Below are calculated values of the distance to the site's neighbours, maximum gap near the Fermi level and change in volume per atom for 9 hafnium-doped crystals. The method is r2SCAN+D3(BJ), and the program is the unnamed code.

| crystal | crystal structure | defect | mean distance to neighbours (Å) | max. gap near the Fermi level (eV) | change in volume (%) |
|---|---|---|---|---|---|
| Sb2Te2Se | R-3m | Hf-doped, cell of 35 atoms | 2.802 | 0.564 | 0.3 |
| ZnTe | wurtzite | Hf-doped, cell of 36 atoms | 2.790 | 1.429 | 1.6 |
| InSe | P6_3/mmc | Hf-doped, cell of 32 atoms | 2.654 | 0.690 | -1.2 |
| MoSe2 | P6_3/mmc | Hf-doped, cell of 24 atoms | 2.602 | 0.552 | 1.8 |
| SnS2 | R-3m | Hf-doped, cell of 36 atoms | 2.563 | 1.099 | 0.0 |
| Cu2ZnSnSe4 | I-42m | Hf-doped, cell of 40 atoms | 2.527 | 0.280 | -0.3 |
| TiS2 | CdI2 type | Hf-doped, cell of 27 atoms | 2.504 | 0.246 | 2.0 |
| SrZrTeO6 | P312 | Hf-doped, cell of 54 atoms | 2.086 | 3.460 | -0.1 |
| Zr3TiO8 | P-43m | Hf-doped, cell of 48 atoms | 1.990 | 3.965 | 0.7 |

The change in volume per atom is largest for Hf-doped TiS2, with 2.0 %. It is smallest for Hf-doped InSe, with -1.2 %. The data give no clear trend between the change in volume per atom and the maximum gap near the Fermi level.